# Computed elastic constant C12, minimum optical phonon frequency, lattice parameter a and longitudinal speed of sound for a set of crystals of space group I4/m

We calculate the elastic constant C12, minimum optical phonon frequency, lattice parameter a and longitudinal speed of sound of 8 crystals of space group I4/m with PBE, using VASP, and collect the results in the table below.

| crystal | C12 (GPa) | min. optical phonon at Γ (cm⁻¹) | a (Å) | longitudinal speed of sound (km/s) |
|---|---|---|---|---|
| Mg4ZnO5 | 86 | 184.5 | 6.7475 | 8.428 |
| Sc4InN5 | 104 | 160.7 | 7.2149 | 8.450 |
| Mg4ZnS5 | 45 | 32.0 | 8.2244 | 6.851 |
| Mg4ZnSe5 | 37 | -27.5 | 8.6671 | 5.088 |
| YIn4N5 | 102 | 127.4 | 7.4607 | 6.017 |
| YAl4N5 | 127 | -192.7 | 6.6692 | 9.069 |
| YSc4N5 | 92 | 180.9 | 7.2710 | 9.047 |
| Tl2Te5 | -2 | 19.1 | 8.3154 | 1.647 |

YAl4N5 has the highest longitudinal speed of sound in the table, 9.069 km/s, and Tl2Te5 has the lowest, 1.647 km/s. The longitudinal speed of sound and the lattice parameter a mostly move in opposite directions: where the longitudinal speed of sound is higher, the lattice parameter a is usually smaller. Compare YSc4N5 and Mg4ZnO5: the longitudinal speed of sound is 9.047 km/s for YSc4N5 and 8.428 km/s for Mg4ZnO5, while the lattice parameter a is 7.2710 Å and 6.7475 Å. So YSc4N5 has the higher longitudinal speed of sound but a larger lattice parameter a. Go down the group in Mg4ZnO5 8.428 km/s, Mg4ZnS5 6.851 km/s, Mg4ZnSe5 5.088 km/s, and the longitudinal speed of sound decreases each time. The mean longitudinal speed of sound is 8.146 km/s for the 4 crystals that contain nitrogen and 5.503 km/s for the rest. Look for negative values in the frequency column. The table lists imaginary frequencies as negative numbers, and any such entry means that the structure is unstable in this form.